For this part of the report, 11 point defects in crystals that contain platinum were calculated with PBEsol in the unnamed plane-wave code, and their defect formation energy, maximum shift of a host atom and outward shift of the neighbours are given in the table.

| crystal | crystal structure | defect | defect formation energy (eV) | max. shift of a host atom (Å) | mean outward shift of neighbours (Å) |
|---|---|---|---|---|---|
| Pd4Pt | R-3m | Pt-on-Pd antisite (next to 9 Pd and 3 Pt), cell of 35 atoms | 0.01 | 0.01 | 0.00 |
| Cs2PtI6 | Fm-3m | Cs vacancy, cell of 35 atoms | 4.11 | 0.02 | 0.01 |
| Ti2Pt2SiGe | P-4m2 | Ti vacancy (site 1 of 2), −0.75% biaxial strain in the (001) plane, cell of 47 atoms | 4.64 | 0.09 | -0.08 |
| Pt4Os | R-3m | Os vacancy, cell of 34 atoms | 1.42 | 0.11 | -0.01 |
| Ni6Pt2Si3Ge | Pm | Ni vacancy (site 1 of 6), cell of 23 atoms | 0.96 | 0.11 | -0.03 |
| La3Pt3Bi4 | I-43d | La vacancy, cell of 39 atoms | 4.57 | 0.17 | -0.05 |
| PdPtGe2 | Pmn2_1 | Pd vacancy, cell of 31 atoms | 1.43 | 0.22 | -0.08 |
| ZnAgPt2 | Pmmm | Zn-on-Pt antisite, +1% biaxial strain in the (100) plane, cell of 32 atoms | -0.47 | 0.26 | -0.02 |
| YPt2Si2 | P4/nmm | Pt-on-Si antisite (5-fold site), cell of 30 atoms | 1.93 | 0.27 | 0.17 |
| Sr2Cd5Pt5 | Amm2 | Cd vacancy (next to 2 Cd and 6 Pt), cell of 35 atoms | 1.06 | 0.29 | -0.09 |
| HfPtTe2Se2 | – | Te vacancy (next to 1 Hf and 2 Pt), sheet, cell of 35 atoms | 1.33 | 0.65 | -0.08 |

The Ti vacancy in Ti2Pt2SiGe had the highest defect formation energy of all the crystals, 4.64 eV, whereas the defect formation energy of the Zn-on-Pt antisite in ZnAgPt2 was the lowest, -0.47 eV. Sorting the crystals by maximum shift of a host atom did not bring them into any recognisable order of defect formation energy.

The defect energies were for neutral defects, with atoms exchanged with the pure elements.